## Overview of the calculated volume per atom and formation energy of crystals of space group Cm

Listed below are the volume per atom and formation energy of 11 crystals of space group Cm, as calculated with PBEsol using the unnamed plane-wave code. The mean atomic mass is given for reference and is derived from the chemical formula alone. The calculations do not establish that each of these crystals can be made, and several are known only as hypothetical structures.

| crystal | volume per atom (Å³) | mean atomic mass (u) | formation energy (eV/atom) |
|---|---|---|---|
| In4Ni3Cu2Ag2Pd5 | 14.864 | 94 | -0.2196 |
| NiPd2Ir5Si8 | 13.950 | 91 | -0.7306 |
| HfTi3Se8 | 22.649 | 79 | -0.9881 |
| HfSnS4 | 25.243 | 71 | -0.8144 |
| Ni4SiGe3 | 12.843 | 60 | -0.3855 |
| Si2Sn | 24.320 | 58 | 0.1360 |
| MgCdS2 | 23.578 | 50 | -1.0327 |
| Zr2Ti3MoN6 | 10.248 | 42 | -1.6333 |
| Cu2GeO3 | 11.286 | 41 | -0.8065 |
| YSc2GaSiO8 | 11.634 | 31 | -2.9186 |
| ScAlO3 | 10.667 | 24 | -3.2245 |

Of the crystals listed, Si2Sn has the highest formation energy (0.1360 eV/atom) and ScAlO3 the lowest formation energy (-3.2245 eV/atom). In general, a higher formation energy is accompanied by a higher mean atomic mass. An exception to this trend is Si2Sn: its formation energy is higher than that of NiPd2Ir5Si8 (0.1360 eV/atom vs -0.7306 eV/atom), yet its mean atomic mass is lower (58 u vs 91 u). Although the formation energies of HfSnS4 and Cu2GeO3 are almost equal, at -0.8144 eV/atom and -0.8065 eV/atom, their mean atomic masses are clearly different, at 71 u and 41 u.